## Crystals of space group I4_1/amd: density and mean nearest-neighbour distance

This table gives calculated values of the density and mean nearest-neighbour distance for 10 crystals of space group I4_1/amd. The calculations were carried out with PET-MAD-S 1.6 in UPET 0.3.1. The mean atomic mass is derived from the composition given by the formula, not from any calculation.

```
crystal,density (g/cm³),mean nearest-neighbour distance (Å),mean atomic mass (u)
VW,13.15,2.6801,117.39
Sn2P,6.32,2.7634,89.46
ZrTaC2,10.22,2.2464,74.05
NaBiS2,5.26,2.8286,74.02
ZnCdO2,7.61,2.0859,52.45
SnO2,6.10,2.0616,50.24
GeO2,5.61,1.8639,34.88
NbBO4,5.24,1.5626,27.95
LiNiO2,5.08,1.8949,24.41
SiO2,3.91,1.7555,20.03
```

Of all the entries, NbBO4 shows the smallest mean nearest-neighbour distance and NaBiS2 the largest, with values of 1.5626 Å and 2.8286 Å respectively. A higher mean atomic mass usually goes together with a larger mean nearest-neighbour distance in this table.

The comparison of VW with NaBiS2 runs against this pattern. Although VW has a higher mean atomic mass (117.39 u versus 74.02 u), its mean nearest-neighbour distance of 2.6801 Å is smaller than that of NaBiS2 (2.8286 Å). A similar mean atomic mass does not guarantee a similar mean nearest-neighbour distance. For ZrTaC2 the two values are 74.05 u and 2.2464 Å, and for NaBiS2 they are 74.02 u and 2.8286 Å.